Defect formation energy, outward shift of the neighbours and maximum shift of a host atom of point defects in crystals that contain cadmium

For 18 point defects in crystals that contain cadmium, I ran MACE-MPA-0 calculations in MACE 0.3.16 and collected the defect formation energy, outward shift of the neighbours and maximum shift of a host atom in the table below.

| crystal | crystal structure | defect | defect formation energy (eV) | mean outward shift of neighbours (Å) | max. shift of a host atom (Å) |
|---|---|---|---|---|---|
| GaIn3Cd2O8 | R-3m | Ga-on-In antisite, cell of 28 atoms | -0.465 | -0.13 | 0.14 |
| ZnCdTe2 | P3m1 | Cd-on-Zn antisite, cell of 36 atoms | -0.068 | 0.14 | 0.14 |
| AlInCdO4 | R3m | In-on-Cd antisite, cell of 28 atoms | -0.714 | -0.08 | 0.14 |
| CdPbTe2 | R-3m | Pb vacancy, cell of 27 atoms | 1.450 | 0.09 | 0.15 |
| ZnCdO2 | P3m1 | Cd-on-Zn antisite (site 2 of 2), cell of 32 atoms | 0.781 | 0.16 | 0.16 |
| Cd | hcp | Cd vacancy, cell of 35 atoms | 0.290 | -0.10 | 0.18 |
| CdTe | zinc blende | Cd vacancy, cell of 31 atoms | 0.309 | -0.18 | 0.18 |
| Be3CdSe3S | R3m | Cd vacancy, cell of 31 atoms | 1.306 | -0.20 | 0.22 |
| ZnCd5Se2S4 | Cm | Cd vacancy (site 4 of 5), cell of 23 atoms | 2.815 | -0.18 | 0.23 |
| ZnCdSn2As4 | I-4 | Zn vacancy, cell of 39 atoms | 1.204 | -0.24 | 0.25 |
| Cd2HgSeS2 | P3m1 | Hg-on-Se antisite, +1.6% biaxial strain in the (0001) plane, cell of 24 atoms | 1.812 | 0.20 | 0.25 |
| Mg2ZnCdTe4 | P3m1 | Cd vacancy, cell of 31 atoms | 1.664 | -0.24 | 0.28 |
| Mg2Zn2CdO5 | R3m | Mg vacancy (site 1 of 2), cell of 29 atoms | 7.569 | 0.29 | 0.31 |
| Zn5CdO6 | P3m1 | O vacancy (site 6 of 6), cell of 35 atoms | 4.346 | -0.19 | 0.35 |
| Cd2Sn2Sb3P | C2 | Cd vacancy, cell of 31 atoms | 1.012 | -0.34 | 0.46 |
| CdCu2SnO4 | P312 | O vacancy (4-fold site), cell of 23 atoms | 3.493 | -0.25 | 0.59 |
| CdHgPI | Pmm2 | P-on-I antisite, cell of 32 atoms | 1.808 | -0.57 | 0.74 |
| CdSe | zinc blende | Se vacancy, cell of 31 atoms | 2.810 | -0.13 | 0.78 |

There is a tendency for the defect formation energy to be higher where the maximum shift of a host atom is larger. The Cd vacancy in Cd2Sn2Sb3P has a larger maximum shift of a host atom than the Cd vacancy in ZnCd5Se2S4 (0.46 Å vs. 0.23 Å), yet the defect formation energy of the Cd vacancy in Cd2Sn2Sb3P is lower: 1.012 eV vs. 2.815 eV. These are neutral defects, and the energies assume exchange of atoms with the pure elements.